Table of formation energy and volume per atom: crystals that contain ruthenium

Below are formation energy and volume per atom for 14 crystals that contain ruthenium. The values come from PET-MAD-S 1.6 calculations run in UPET.

```
crystal              formation energy (eV/atom)  volume per atom (Å³)
RuMoN2 (R-3m)                              0.24                 9.833
TaRuP2 (Pmm2)                             -0.63                14.585
NbRuMoC (P-6m2)                           -0.20                13.267
TiTaRu2 (P4/mmm)                          -0.62                15.255
Sc2Cu3Ru3C2 (P-4m2)                       -0.09                12.930
Zr2RuSi (P6_3/mmc)                        -0.35                19.121
Nb3Ru2N5 (R-3m)                           -0.56                10.241
Ru3Mo (Pmmm)                               0.09                14.117
Zr2RuB (P6_3/mmc)                         -0.30                16.579
ScAl2Ru3 (P-3m1)                          -0.65                14.336
Al3CuRu2 (P4/mmm)                         -0.64                13.147
TaRu2 (cubic Laves)                       -0.08                15.288
Ru2Si3 (P-4c2)                            -0.60                13.790
NbAl2Ru3 (P-3m1)                          -0.75                14.137
```

Here the formation energy varies without a clear connection to the volume per atom.